## Computed values for crystals that contain aluminium: minimum optical phonon frequency and elastic constant C33

This table lists the minimum optical phonon frequency and elastic constant C33 of 14 crystals that contain aluminium. All values were calculated with PET-OMat-S in UPET.

| crystal | structure | min. optical phonon at Γ (cm⁻¹) | C33 (GPa) |
|---|---|---|---|
| AlMoN2 | P6_3/mmc | 10.23 | 766 |
| Al2Ga3In3Sb8 | P3m1 | 19.54 | 86 |
| AlGa7Sb8 | P-4m2 | 32.25 | 74 |
| Ti2Al3Co3 | R3m | 35.60 | 202 |
| Al4CdAs4Se | R3m | 36.12 | 127 |
| Zn2AlPt3 | P4/mmm | 50.31 | 218 |
| Al2Cu5Ag | R-3m | 61.09 | 219 |
| Na2Al2SiPb | P4mm | 64.37 | 44 |
| Hf6AlBSb | P-6 | 85.48 | 184 |
| MnAl2ReGe2 | P-4m2 | 92.81 | 256 |
| TiAl2W | P4/mmm | 100.23 | 238 |
| LaAl2As2 | P-3m1 | 107.09 | 128 |
| AlB3P2N2 | P3m1 | 115.70 | 445 |
| MnAl2Ni3 | P4/mmm | 137.62 | 181 |

Look at the minimum optical phonon frequency and elastic constant C33 columns side by side. No clear trend appears in this set. In this set, AlMoN2 has the highest elastic constant C33: 766 GPa. Na2Al2SiPb lies at the other end, with 44 GPa.